### Table of minimum direct gaps: crystals that contain oxygen

We calculated the minimum direct gaps of 10 crystals that contain oxygen with PBE+D3(BJ) in CP2K and give the results in the table. The crystal structures were relaxed beforehand with PBE, a different method from the one used for these values. Mean atomic masses are given for comparison. They follow from the formula and are not an output of the calculations.

```
crystal       structure  mean atomic mass (u)  minimum direct gap (eV)
Li6MgO4          P6_3mc                  11.8                     4.23
CaCO3              Pnma                  20.0                     4.71
Si2SnCO8             C2                  26.2                     2.90
AlGaO3               Cm                  28.9                     3.05
ZnGeO3              R-3                  37.2                     2.19
Zn3Ga2O6            R3m                  39.2                     0.88
BaSr2MgGe2O8      P-3m1                  43.6                     3.66
GaInO3              R-3                  46.5                     1.62
MgZn2Cd3O6           Cm                  49.0                     0.37
ZnCdSn2O6            R3                  51.1                     1.16
```

Sorting by minimum direct gap roughly sorts by mean atomic mass as well, but in the opposite direction. BaSr2MgGe2O8 and Si2SnCO8 go the other way. Although the minimum direct gap of BaSr2MgGe2O8 is larger (3.66 eV versus 2.90 eV), its mean atomic mass of 43.6 u is higher than the 26.2 u found for Si2SnCO8. GaInO3 and Zn3Ga2O6 also go against the trend. GaInO3 has the larger minimum direct gap (1.62 eV against 0.88 eV), yet its mean atomic mass is higher (46.5 u against 39.2 u). No crystal here has a minimum direct gap above that of CaCO3, which is 4.71 eV, and none has one below that of MgZn2Cd3O6, which is 0.37 eV.